### The density and band gap of crystals that contain yttrium

For 10 crystals that contain yttrium, the density and band gap were calculated with r2SCAN in VASP 6.6.1. The values are collected in the following table. The column with the mean atomic mass is derived from the formula and not from any calculation.

<table>
<tr><th>crystal</th><th>structure</th><th>mean atomic mass (u)</th><th>density (g/cm³)</th><th>band gap (eV)</th></tr>
<tr><td>LuYRu6C4</td><td>P6/mmm</td><td>76.53</td><td>10.21</td><td>0.000</td></tr>
<tr><td>Y3Mg3Ag2Hg</td><td>Amm2</td><td>84.00</td><td>5.91</td><td>0.000</td></tr>
<tr><td>Y2Re4SiGeC2</td><td>Amm2</td><td>104.74</td><td>11.00</td><td>0.000</td></tr>
<tr><td>YInAu2</td><td>Heusler</td><td>149.42</td><td>11.81</td><td>0.000</td></tr>
<tr><td>YSc6GaN8</td><td>C2</td><td>33.78</td><td>4.80</td><td>0.732</td></tr>
<tr><td>YScIn2N4</td><td>P2/m</td><td>52.44</td><td>6.77</td><td>2.190</td></tr>
<tr><td>YTaO4</td><td>P2_1</td><td>55.64</td><td>7.77</td><td>3.572</td></tr>
<tr><td>YScO3</td><td>P6_3/mmc</td><td>36.37</td><td>4.45</td><td>3.697</td></tr>
<tr><td>LuYAl2O6</td><td>P-3m1</td><td>41.38</td><td>6.02</td><td>4.245</td></tr>
<tr><td>YScAl2O6</td><td>P-3m1</td><td>28.38</td><td>4.26</td><td>4.662</td></tr>
</table>

Of the crystals in the table, 4 contain oxygen. Their mean band gap is 4.044 eV, against 0.487 eV for the others. In general, a higher mean atomic mass goes with a smaller band gap, although the trend is not strict. The trend does not hold for YTaO4 and YSc6GaN8. Although the mean atomic mass of YTaO4 is higher, at 55.64 u compared with 33.78 u, its band gap is larger: 3.572 eV against 0.732 eV.